### Crystals that contain strontium compared by formation energy, refractive index and Young's modulus

The table lists formation energy, refractive index and Young's modulus for 10 crystals that contain strontium, all computed with PBEsol in VASP 6.6.1.

| crystal | structure | formation energy (eV/atom) | long-wavelength refractive index | Young's modulus (GPa) |
|---|---|---|---|---|
| SrZnNF | P4/nmm | -1.61 | 2.4 | 78.18 |
| SrTi2SnO6 | Fm-3m | -2.80 | 2.8 | 263.53 |
| BaSrHf2O6 | I-42m | -3.49 | 2.1 | 251.32 |
| SrMgO4 | P2_1/c | -1.86 | 1.8 | 125.95 |
| Sr3LiAsO6 | R-3c | -2.47 | 2.0 | 151.43 |
| BaSrTiSnO6 | F-43m | -2.78 | 2.3 | 253.34 |
| BaSr2O3 | Cmcm | -2.70 | 2.1 | 104.81 |
| SrBr2 | fluorite | -2.28 | 1.9 | 30.42 |
| Sr6HfO8 | Fm-3m | -3.04 | 1.9 | 146.77 |
| Sr6TiO8 | Fm-3m | -2.93 | 2.0 | 151.59 |

At 263.53 GPa, the Young's modulus of SrTi2SnO6 is the highest here. The Young's modulus of SrBr2, 30.42 GPa, is the lowest. The formation energy and the Young's modulus tend to move in opposite directions: higher formation energy, lower Young's modulus. BaSrTiSnO6 breaks the pattern relative to Sr6HfO8, with a higher formation energy (-2.78 eV/atom vs -3.04 eV/atom) but a higher Young's modulus (253.34 GPa vs 146.77 GPa). A further case is SrTi2SnO6, whose formation energy of -2.80 eV/atom is higher than the -3.49 eV/atom of BaSrHf2O6, even though its Young's modulus of 263.53 GPa is higher than the 251.32 GPa of BaSrHf2O6.